The bulk modulus, lattice parameter a and Fermi velocity of crystals with the Heusler structure from calculations

For 10 crystals with the Heusler structure, we compute the bulk modulus, lattice parameter a and Fermi velocity with PBE, using VASP, and collect the results in the table below.

\begin{tabular}{lrrr}
\hline
crystal & bulk modulus (GPa) & a (Å) & mean Fermi velocity (×10⁵ m/s) \\
\hline
Al2NiW & 162 & 6.06 & 3.90 \\
LiIn2Pd & 67 & 6.64 & 10.42 \\
LiTaRu2 & 192 & 6.11 & 3.92 \\
InFeCo2 & 160 & 5.97 & 5.25 \\
Zn2AgAu & 105 & 6.36 & 14.12 \\
LiZn2Au & 82 & 6.23 & 12.47 \\
LiCd2Ru & 86 & 6.50 & 4.32 \\
Li2LuMg & 31 & 7.05 & 3.07 \\
LiGa2Ru & 116 & 6.07 & 6.91 \\
ZrAlCu2 & 128 & 6.25 & 6.98 \\
\hline
\end{tabular}

- The bulk modulus ranges from 31 GPa for Li2LuMg up to 192 GPa for LiTaRu2.
- The bulk modulus and the lattice parameter a mostly move in opposite directions: a higher bulk modulus usually comes with a smaller lattice parameter a.
- LiTaRu2 does not follow this trend. Its bulk modulus is higher than that of InFeCo2 (192 GPa against 160 GPa), but its lattice parameter a is larger (6.11 Å against 5.97 Å).
- If we split the table, the 6 crystals that contain lithium reach a mean bulk modulus of 96 GPa, and the rest reach 139 GPa.